Results for crystals of space group P3m1: Debye temperature, bulk modulus and elastic constant C44

Using UPET with PET-MAD-S 1.6, we computed the Debye temperature, bulk modulus and elastic constant C44 of 13 crystals of space group P3m1. The table gives the values.

| crystal | elastic Debye temperature (K) | bulk modulus (GPa) | C44 (GPa) |
|---|---|---|---|
| LuMgCuAs2 | 309 | 66 | 41.16 |
| MgZnHgTe3 | 173 | 40 | 13.61 |
| PdPtPbSb | 184 | 99 | 33.68 |
| MgZnSe2 | 260 | 53 | 17.64 |
| InCu2Pd2SnBi2 | 192 | 86 | 38.67 |
| Si3Ge2Sn | 360 | 69 | 35.18 |
| Ga2In2SbAsP2 | 271 | 58 | 24.67 |
| CsRbSnF6 | 222 | 28 | 14.58 |
| AlGaIn4Sb2As4 | 239 | 53 | 22.44 |
| LiInS2 | 252 | 37 | 11.42 |
| Si4GeSn | 394 | 73 | 37.38 |
| AlIn5P6 | 310 | 67 | 27.13 |
| AlBSbP | 454 | 86 | 40.30 |

There was a general trend in the table for the elastic constant C44 to be higher when the bulk modulus was higher. Comparing PdPtPbSb with LuMgCuAs2 gave an exception. PdPtPbSb had a higher bulk modulus, 99 GPa against 66 GPa, and still an elastic constant C44 that was lower, 33.68 GPa against 41.16 GPa. Of the crystals in the table, PdPtPbSb had the highest bulk modulus (99 GPa) and CsRbSnF6 the lowest bulk modulus (28 GPa).